The table lists the electron affinity, minimum direct gap and ionisation energy of 6 films that contain gallium, calculated with r2SCAN+D4 in VASP 6.6.1. Before the calculations, each structure was relaxed using PBE.

| crystal | crystal structure | film | electron affinity (eV) | minimum direct gap (eV) | ionisation energy (eV) |
|---|---|---|---|---|---|
| LiGaSe2(11-20) | – | 8 Å, Se at the surface | 4.3 | 1.7 | 6.044 |
| Li2Ga2TeSe3(11-20) | – | 8 Å, Te at the surface | 4.3 | 1.6 | 5.943 |
| GaInAsP(11-20) | P3m1 | 6.2 Å | 4.3 | 1.7 | 5.617 |
| GaInSb2(11-20) | P3m1 | 6.8 Å | 4.4 | 1.2 | 5.113 |
| Ga3Sb2As(11-20) | P3m1 | 6.4 Å | 4.5 | 0.7 | 4.948 |
| Ga2InSb2As(11-20) | P3m1 | 8.8 Å | 3.9 | 1.0 | 4.919 |

The mean minimum direct gap is 1.0 eV among the 3 crystals that contain antimony and 1.7 eV among the rest. There is a tendency for the minimum direct gap to be larger when the ionisation energy is higher. The tendency does not hold for Li2Ga2TeSe3(11-20) and GaInAsP(11-20). Although Li2Ga2TeSe3(11-20) has a higher ionisation energy (5.943 eV against 5.617 eV), its minimum direct gap of 1.6 eV is smaller than the 1.7 eV of GaInAsP(11-20).